# Electron affinity, band gap, surface energy and ionisation energy for a set of films with (11-20) faces

The table lists 11 films with (11-20) faces. For each one it gives the electron affinity, band gap, surface energy and ionisation energy. All values were calculated with PBEsol in VASP.

```
crystal          crystal structure   film  electron affinity (eV)  band gap (eV)  surface energy (J/m²)  ionisation energy (eV)
ScGaN2(11-20)                 R-3m  4.7 Å                   3.715          0.158                   2.54                    3.87
InN(11-20)                wurtzite  7.1 Å                   4.886          0.542                   1.42                    5.43
CaAl2Si2(11-20)              P-3m1  4.1 Å                   3.707          0.698                   0.98                    4.40
HfSiC2(11-20)               P6_3mc  6.7 Å                   2.847          1.030                   1.74                    3.88
GaCuSO(11-20)                 P3m1  3.5 Å                   3.973          1.516                   0.03                    5.49
AlGaB2N4(11-20)               P3m1  4.3 Å                   3.459          1.554                   1.39                    5.01
Cd2AsI(11-20)                  R3m  4.5 Å                   3.444          2.118                   0.18                    5.56
Zn3Cd2S5(11-20)                R3m  7.8 Å                   3.937          2.188                   0.40                    6.13
GaAlN2(11-20)                 P3m1  6.3 Å                   3.656          2.247                   2.11                    5.90
HfZnO3(11-20)                  R3c  7.9 Å                   3.551          2.921                   1.37                    6.47
KNaI2(11-20)                  R-3m  4.7 Å                   1.975          3.684                   0.16                    5.66
```

KNaI2(11-20) has the largest band gap in the table, at 3.684 eV. ScGaN2(11-20) has the smallest, at 0.158 eV. The band gap and the ionisation energy tend to rise together. Where the band gap is larger, the ionisation energy is usually higher too.

The tendency does not hold for HfSiC2(11-20) and InN(11-20). With 1.030 eV against 0.542 eV, HfSiC2(11-20) has the larger band gap, but with 3.88 eV against 5.43 eV, its ionisation energy is lower. The same happens with KNaI2(11-20) and Zn3Cd2S5(11-20). Of the two, KNaI2(11-20) has the larger band gap (3.684 eV against 2.188 eV). Its ionisation energy, though, is lower: 5.66 eV against 6.13 eV.